## Notes on crystals that contain aluminium: volume per atom, density and Fermi velocity

This table gives the volume per atom, density and Fermi velocity of 14 crystals that contain aluminium. The values are results of calculations with WC in GPAW 26.7.0. One column differs in kind. The mean atomic mass follows from the formula and is not a calculated result.

| crystal | mean atomic mass (u) | volume per atom (Å³) | density (g/cm³) | mean Fermi velocity (×10⁵ m/s) |
|---|---|---|---|---|
| Al2Ir (P4/mmm) | 82.1 | 16.96 | 8.03 | 8.3 |
| AlCuAgPt (Pmmm) | 98.4 | 14.31 | 11.41 | 6.9 |
| TiAl (P4/nmm) | 37.4 | 16.15 | 3.85 | 2.6 |
| TiAlCu2 (P4mm) | 50.5 | 13.52 | 6.20 | 3.6 |
| AlP (NiAs type) | 29.0 | 15.98 | 3.01 | 5.8 |
| AlCu2Pt (Heusler) | 87.3 | 13.11 | 11.06 | 10.3 |
| Al2Mo (I4/mmm) | 50.0 | 15.17 | 5.47 | 3.0 |
| TiAlAg2 (P4mm) | 72.6 | 16.22 | 7.44 | 3.9 |
| LiAl2Cu (Heusler) | 31.1 | 13.58 | 3.81 | 8.9 |
| Al2Cu (P4/mmm) | 39.2 | 15.97 | 4.07 | 10.2 |
| Al2Cu (I4/mmm) | 39.2 | 14.36 | 4.53 | 11.6 |
| Al2Mo (P4/mmm) | 50.0 | 18.78 | 4.42 | 4.2 |
| Al2Au (antifluorite) | 83.6 | 18.16 | 7.65 | 10.9 |
| AlP (P6_3/mmc) | 29.0 | 19.48 | 2.47 | 4.4 |

- The Fermi velocity reaches its maximum for Al2Cu (I4/mmm) and its minimum for TiAl. The two values are 11.6 ×10⁵ m/s and 2.6 ×10⁵ m/s.
- No clear connection between the Fermi velocity and the density can be seen here.
- The crystals AlCu2Pt and Al2Cu (P4/mmm) have almost equal Fermi velocity (10.3 ×10⁵ m/s and 10.2 ×10⁵ m/s). Yet their density is clearly different (11.06 g/cm³ and 4.07 g/cm³).